We calculated the surface energy and minimum direct gap of 10 films with (11-20) faces with HSE06 in VASP, and the results are listed below.

| crystal | crystal structure | film | surface energy (J/m²) | minimum direct gap (eV) |
|---|---|---|---|---|
| ZrZnN2(11-20) | P3m1 | 9.8 Å | 1.53 | 3.310 |
| Hf2CN4(11-20) | P-3m1 | 3.5 Å | 1.24 | 2.683 |
| Y2ZnNiO6(11-20) | R-3 | 10.9 Å | 1.13 | 2.094 |
| MgZn2P2(11-20) | P-3m1 | 7.8 Å | 0.81 | 1.619 |
| AlBN2(11-20) | R3m | 5.7 Å | 0.80 | 4.132 |
| BaMg2As2(11-20) | P-3m1 | 6.7 Å | 0.74 | 1.580 |
| SrZn2P2(11-20) | P-3m1 | 8.1 Å | 0.71 | 1.919 |
| MgS(11-20) | wurtzite | 14.1 Å | 0.59 | 4.527 |
| GaBN2(11-20) | P3m1 | 5.7 Å | 0.11 | 3.164 |
| CsIBr2(11-20) | R-3m | 9.6 Å | 0.05 | 2.975 |

For these crystals, the surface energy and the minimum direct gap appear to vary independently of each other.